Defect formation energy, maximum shift of a host atom, outward shift of the neighbours and maximum gap near the Fermi level of point defects in crystals that contain nitrogen

For 9 point defects in crystals that contain nitrogen I calculated the defect formation energy, maximum shift of a host atom, outward shift of the neighbours and maximum gap near the Fermi level with PBE, using Quantum ESPRESSO. The results are in the table below.

| crystal | crystal structure | defect | defect formation energy (eV) | max. shift of a host atom (Å) | mean outward shift of neighbours (Å) | max. gap near the Fermi level (eV) |
|---|---|---|---|---|---|---|
| YSc2AlN4 | P2 | Al-on-Y antisite (site 2 of 2), cell of 32 atoms | 1.77 | 0.647 | −0.12 | 1.02 |
| GaAlN2 | P3m1 | Al vacancy, cell of 35 atoms | 8.81 | 0.258 | 0.24 | 1.90 |
| BN | I-4m2 | B vacancy, −2% biaxial strain in the (001) plane, cell of 31 atoms | 5.39 | 0.124 | 0.12 | 3.28 |
| YSc4N5 | Immm | N vacancy (site 3 of 3), cell of 29 atoms | 3.16 | 0.116 | 0.10 | 0.57 |
| YScGaN3 | P3m1 | Y-on-Ga antisite, cell of 24 atoms | −2.55 | 0.099 | 0.08 | 0.51 |
| Al2GaN3 | P6_3mc | N vacancy (next to 1 Al and 3 Ga), cell of 47 atoms | 3.61 | 0.090 | −0.07 | 1.85 |
| SiGe5N8 | F-43m | Si-on-Ge antisite (4-fold site), cell of 28 atoms | −1.85 | 0.081 | −0.08 | 1.71 |
| Si3Ge3N8 | R-3m | Si-on-Ge antisite, cell of 28 atoms | −2.53 | 0.069 | −0.07 | 1.71 |
| Ga3AlN4 | P-43m | Ga-on-Al antisite, cell of 32 atoms | 1.82 | 0.055 | 0.05 | 2.03 |

The largest maximum gap near the Fermi level in the table belongs to the B vacancy in BN (3.28 eV), the smallest to the Y-on-Ga antisite in YScGaN3 (0.51 eV). On the whole, maximum gap near the Fermi level rises with defect formation energy in this table, with some exceptions. The N vacancy in YSc4N5 does not fit the trend. Compared with the Si-on-Ge antisite in SiGe5N8, its defect formation energy is higher (3.16 eV against −1.85 eV), while its maximum gap near the Fermi level is smaller (0.57 eV against 1.71 eV). All defects here are neutral. Their energies refer to exchanging atoms with the pure elements.